Computed volume per atom, maximum zone-centre phonon frequency without LO shift and density of selected crystals that contain aluminium

Using PET-MAD-S 1.6 in UPET, I worked out the volume per atom, maximum zone-centre phonon frequency without LO shift and density for 10 crystals that contain aluminium, and these calculated values make up the table below.

\begin{tabular}{lrrrr}
\hline
crystal & structure & volume per atom (Å³) & max. phonon at Γ, no LO shift (cm⁻¹) & density (g/cm³) \\
\hline
AlN & NiAs type & 8.377 & 780.5 & 4.062 \\
AlCu & Pmmn & 13.287 & 337.4 & 5.657 \\
NbAl5 & P6\_322 & 15.968 & 360.2 & 3.948 \\
Ta3Nb3Al2 & Pmm2 & 17.460 & 292.9 & 10.408 \\
ZrAl & P4/mmm & 19.213 & 293.8 & 5.108 \\
AlGa4As4N & R3m & 20.158 & 593.6 & 5.104 \\
Al2In4SbP5 & Cm & 25.229 & 381.1 & 4.332 \\
Al4In4Sb3AsP4 & R3m & 26.638 & 414.4 & 4.408 \\
Al7Sb5As2 & R3m & 27.599 & 357.7 & 4.072 \\
AlGa2In3Sb6 & P3m1 & 32.039 & 316.1 & 5.362 \\
\hline
\end{tabular}

The maximum zone-centre phonon frequency without LO shift is highest for AlN, at 780.5 cm⁻¹, and lowest for Ta3Nb3Al2, at 292.9 cm⁻¹. Broadly speaking, the density falls as the maximum zone-centre phonon frequency without LO shift rises, though there are some exceptions.

AlGa4As4N goes against this. Its maximum zone-centre phonon frequency without LO shift is higher than that of NbAl5 (593.6 cm⁻¹ against 360.2 cm⁻¹), yet its density is higher (5.104 g/cm³ against 3.948 g/cm³). With nearly equal maximum zone-centre phonon frequency without LO shift, 292.9 cm⁻¹ for Ta3Nb3Al2 and 293.8 cm⁻¹ for ZrAl, the two crystals still have a clearly different density, 10.408 g/cm³ and 5.108 g/cm³.